Calculated minimum direct gap, surface energy and electron affinity of films that contain vanadium

For 6 films that contain vanadium, the minimum direct gap, surface energy and electron affinity were calculated with PBEsol, using GPAW 26.7.0, and the results are collected in the table.

| crystal | crystal structure | film | minimum direct gap (eV) | surface energy (J/m²) | electron affinity (eV) |
|---|---|---|---|---|---|
| TaVCdO6(010) | Cm | 3.7 Å | 2.67 | 0.688 | 4.87 |
| VBS4(100) | I-4 | 5.0 Å | 0.43 | -0.026 | 5.45 |
| VGaC2(11-20) | R3m | 6.6 Å | 0.67 | 1.983 | 3.91 |
| NbVO5(010) | Cm | 9.3 Å | 1.79 | 0.668 | 5.04 |
| YVO4(101) | I4_1/a | 13.7 Å | 2.92 | 1.008 | 3.05 |
| NbVBi2O8(100) | I-4m2 | 11.1 Å | 2.53 | 0.341 | 4.77 |

Crystals with a larger electron affinity tend to have a lower surface energy. The tendency does not hold for TaVCdO6(010) compared with NbVBi2O8(100). With 4.87 eV its electron affinity is larger than the 4.77 eV of NbVBi2O8(100), while its surface energy of 0.688 J/m² is higher than 0.341 J/m². In the surface energy column, the top value is found for VGaC2(11-20) and the bottom value for VBS4(100), 1.983 J/m² and -0.026 J/m² respectively.